We worked through 8 crystals of four elements in the unnamed code, computing the volume per atom, density, minimum direct gap and formation energy of each with r2SCAN, and the results went into the table below.

```json
[
  {"crystal": "AlIn2SbN4 (I-4)", "volume per atom (Å³)": 14.858, "density (g/cm³)": 6.1, "minimum direct gap (eV)": 0.42, "formation energy (eV/atom)": -0.0963},
  {"crystal": "Al3In2BN6 (P3m1)", "volume per atom (Å³)": 11.350, "density (g/cm³)": 4.9, "minimum direct gap (eV)": 0.59, "formation energy (eV/atom)": -0.7123},
  {"crystal": "Zr2SbAs3S12 (Pm)", "volume per atom (Å³)": 29.198, "density (g/cm³)": 2.9, "minimum direct gap (eV)": 1.36, "formation energy (eV/atom)": -0.5682},
  {"crystal": "AgAuRe2O8 (I-4)", "volume per atom (Å³)": 13.981, "density (g/cm³)": 8.0, "minimum direct gap (eV)": 1.64, "formation energy (eV/atom)": -1.2596},
  {"crystal": "ScGaBN3 (P3m1)", "volume per atom (Å³)": 10.553, "density (g/cm³)": 4.4, "minimum direct gap (eV)": 3.11, "formation energy (eV/atom)": -0.7382},
  {"crystal": "Sr2TiSnO6 (Pmm2)", "volume per atom (Å³)": 12.721, "density (g/cm³)": 5.7, "minimum direct gap (eV)": 3.29, "formation energy (eV/atom)": -2.9469},
  {"crystal": "BaSc2HfO6 (R32)", "volume per atom (Å³)": 13.158, "density (g/cm³)": 6.3, "minimum direct gap (eV)": 3.45, "formation energy (eV/atom)": -3.4573},
  {"crystal": "Hf2NbAlO8 (I-4)", "volume per atom (Å³)": 10.521, "density (g/cm³)": 8.0, "minimum direct gap (eV)": 3.72, "formation energy (eV/atom)": -3.4077}
]
```

Looking down the minimum direct gap column, Hf2NbAlO8 came out on top with 3.72 eV, while AlIn2SbN4 was at the other end with 0.42 eV. There was a rough trend the other way round: a larger minimum direct gap tended to come with a lower formation energy. One exception was Zr2SbAs3S12 against Al3In2BN6. Zr2SbAs3S12 had the larger minimum direct gap (1.36 eV against 0.59 eV), yet its formation energy was higher, −0.5682 eV/atom against −0.7123 eV/atom. Among the 4 crystals that contain oxygen, the average minimum direct gap was 3.02 eV, against 1.37 eV among all the others.